## Calculated band gaps for crystals of space group P31m that contain nitrogen

We calculated band gaps for 16 crystals of space group P31m that contain nitrogen with HSE06, using VASP 6.6.1, and put the results in the table below. Before any of this, the crystal structures were relaxed using r2SCAN. The mean atomic mass is fixed by the formula alone and isn't an output of the calculations.

| crystal | mean atomic mass (u) | band gap (eV) |
|---|---|---|
| Al5GaN6 | 24.1 | 5.2 |
| Al6AsN5 | 25.6 | 4.0 |
| Sc3Al3Ga5BN12 | 31.0 | 3.5 |
| Sc3Al3GaB5N12 | 21.2 | 3.4 |
| Mg3Si2GeN6 | 23.8 | 2.3 |
| Ga6AsN5 | 46.9 | 2.1 |
| ScIn5N6 | 58.6 | 1.6 |
| Al6As5N | 45.9 | 1.6 |
| YIn5N6 | 62.3 | 1.4 |
| Al3B3SbP2N3 | 28.3 | 1.3 |
| AlIn5N6 | 57.1 | 1.3 |
| In5BN6 | 55.7 | 1.1 |
| In6P5N | 71.5 | 0.7 |
| In6AsN5 | 69.5 | 0.4 |
| Al3B3Sb2PN3 | 35.8 | 0.3 |
| Ta2NbCr3N6 | 57.9 | 0.0 |

The range of band gap runs from 0.0 eV for Ta2NbCr3N6 up to 5.2 eV for Al5GaN6. Mean atomic mass and band gap mostly pull in opposite directions in this table. One exception is ScIn5N6 against Al3B3Sb2PN3: ScIn5N6 has the higher mean atomic mass (58.6 u versus 35.8 u), but its band gap is larger, 1.6 eV versus 0.3 eV. Averaged over the 4 crystals that contain gallium, band gap comes to 3.5 eV. For all the others it's 1.3 eV.